We calculated the maximum zone-centre phonon frequency without LO shift, mean nearest-neighbour distance, formation energy and density of 9 crystals of space group P2_1 at the PBE level with the unnamed plane-wave code. The values are listed in the table below.

| crystal | max. phonon at Γ, no LO shift (cm⁻¹) | mean nearest-neighbour distance (Å) | formation energy (eV/atom) | density (g/cm³) |
|---|---|---|---|---|
| SnCO4 | 1136 | 1.59 | −1.19 | 4.5 |
| HfSiN2O | 932 | 1.75 | −1.77 | 5.2 |
| ZrSiN2O | 929 | 1.76 | −1.74 | 3.4 |
| NiRuSi2 | 423 | 2.39 | −0.59 | 7.3 |
| Ru2SiGe | 413 | 2.43 | −0.43 | 9.0 |
| CoIrSi2 | 403 | 2.37 | −0.56 | 10.4 |
| CoIrSiGe | 377 | 2.39 | −0.35 | 11.2 |
| CoIrGe2 | 285 | 2.37 | −0.16 | 11.6 |
| BiSb2I2Br | 149 | 3.02 | −0.23 | 5.7 |

In most cases, a crystal whose maximum zone-centre phonon frequency without LO shift is higher has a mean nearest-neighbour distance that is smaller. Ru2SiGe and CoIrGe2 provide a counterexample. The maximum zone-centre phonon frequency without LO shift of Ru2SiGe is higher (413 cm⁻¹ against 285 cm⁻¹), but the mean nearest-neighbour distance of Ru2SiGe is larger (2.43 Å against 2.37 Å). The values of mean nearest-neighbour distance span the interval between 1.59 Å, for SnCO4, and 3.02 Å, for BiSb2I2Br.

With PBE, volumes typically come out slightly larger than in experiment, and densities therefore slightly smaller.